We calculated the density of states near the Fermi level and work function of 17 films with (001) faces. The method was RPBE, and the runs were done in SIESTA 5.4.2. Before these calculations, the crystal structures had been relaxed. The method for that was PBE.

```
crystal	crystal structure	film	DOS within 0.2 eV of the Fermi level (states/eV per atom)	work function (eV)
FeNi(001)	Cccm	6.2 Å	1.01	3.6
WMo6(001)	C2/m	10.4 Å	0.93	3.1
Al2Co(001)	P2/m	6.3 Å	0.62	4.1
LaMnSi2(001)	Cmcm	4.0 Å	0.58	3.1
SrAg2Hg(001)	Cmcm	7.5 Å	0.53	2.9
Al3Ag2(001)	C2/m	5.0 Å	0.43	4.0
InTe(001)	–	9 Å, In at the surface	0.42	4.4
PdSe2(001)	Pa-3	9.4 Å	0.41	4.7
Al2Pd3Pt(001)	–	7 Å, Pt at the surface	0.41	4.6
NiSi(001)	Pnma	11.3 Å	0.40	4.2
InCd2Te3(001)	–	9 Å, Cd at the surface	0.38	4.2
Ta2NbC3(001)	Immm	19.0 Å	0.37	3.7
HfTi2N3(001)	Immm	9.3 Å	0.35	2.9
Zn2InTe3(001)	–	9 Å, Zn at the surface	0.35	4.1
NiO(001)	rock salt	4.2 Å	0.35	4.0
ZrHfC2(001)	–	9 Å, Zr at the surface	0.16	3.3
HfC(001)	rock salt	11.6 Å	0.14	3.7
```

In the table, FeNi(001) has the highest density of states near the Fermi level. That value is 1.01 states/eV per atom. At the other end sits HfC(001), with 0.14 states/eV per atom. Sorting by density of states near the Fermi level does not sort the work function. The two look unrelated in this set of crystals. Now split the table. 3 crystals contain hafnium. Their mean density of states near the Fermi level is 0.22 states/eV per atom. The others average 0.51 states/eV per atom.